Maximum gap near the Fermi level and maximum atomic spin moment of point defects in crystals that contain lanthanum

VASP calculations at the PBEsol level supplied the maximum gap near the Fermi level and maximum atomic spin moment of the 8 point defects in crystals that contain lanthanum collected here. All geometries had first been relaxed with PBE, a different method from the one used here.

```
crystal    crystal structure                             defect  max. gap near the Fermi level (eV)  max. spin moment of an atom (μB)
La2YAlO6                 R-3                            16.7% N                                2.81                              0.51
LaYNb2O8                  C2  Nb interstitial, cell of 25 atoms                                2.28                              0.40
Ba2LaTaO6                R-3                            16.7% N                                2.20                              0.51
LaCl3                 P6_3/m         Se-doped, cell of 24 atoms                                2.20                              0.47
LaPO4               I4_1/amd         Cl-doped, cell of 36 atoms                                2.16                              0.28
LaYAl2O6                 R32        Y vacancy, cell of 39 atoms                                4.48                              0.25
LaTaO4                Cmc2_1          N-doped, cell of 24 atoms                                2.11                              0.48
La4Ti3O12                R-3         Hf-doped, cell of 38 atoms                                2.59                              0.30
```

No clear link between maximum atomic spin moment and maximum gap near the Fermi level emerges from these rows. Averaged over the 3 crystals that contain yttrium, the maximum gap near the Fermi level comes to 3.19 eV. For the others it is 2.25 eV. At the top stands the Y vacancy in LaYAl2O6, whose maximum gap near the Fermi level of 4.48 eV is the largest in the table. At the other end lies N-doped LaTaO4, at 2.11 eV.